Crystals that contain iridium: Debye temperature and longitudinal speed of sound

For 8 crystals that contain iridium, the Debye temperature and longitudinal speed of sound were calculated with PET-OMat-S in UPET and are given in the table. Mean atomic mass comes from the formula alone, not from the calculations.

```
crystal     structure  elastic Debye temperature (K)  longitudinal speed of sound (km/s)  mean atomic mass (u)
Ir4Si3Ge           Pm                            336                                 4.9                115.72
IrGeP          Pmn2_1                            411                                 5.4                 98.61
CoNi2IrSi4     P2_1/m                            435                                 5.9                 60.11
YCoIrSi2        I-4m2                            444                                 5.8                 79.25
Al4GaIr5       P4/mmm                            353                                 5.0                113.88
AlNiCuIr         Pmmm                            358                                 5.1                 85.36
V2Ir9W            R3m                            435                                 5.6                167.98
Fe3PdIr3           R3                            344                                 4.6                121.52
```

The highest longitudinal speed of sound in the table belongs to CoNi2IrSi4 (5.9 km/s), the lowest to Fe3PdIr3 (4.6 km/s). Where the Debye temperature is higher, the longitudinal speed of sound is mostly higher too.

An exception: YCoIrSi2, with Debye temperature 444 K, has a longitudinal speed of sound of 5.8 km/s, while CoNi2IrSi4, with Debye temperature 435 K, has 5.9 km/s. So YCoIrSi2 has the higher Debye temperature, but its longitudinal speed of sound is lower. Mean longitudinal speed of sound: 5.5 km/s for the 3 crystals that contain silicon, 5.1 km/s for the rest.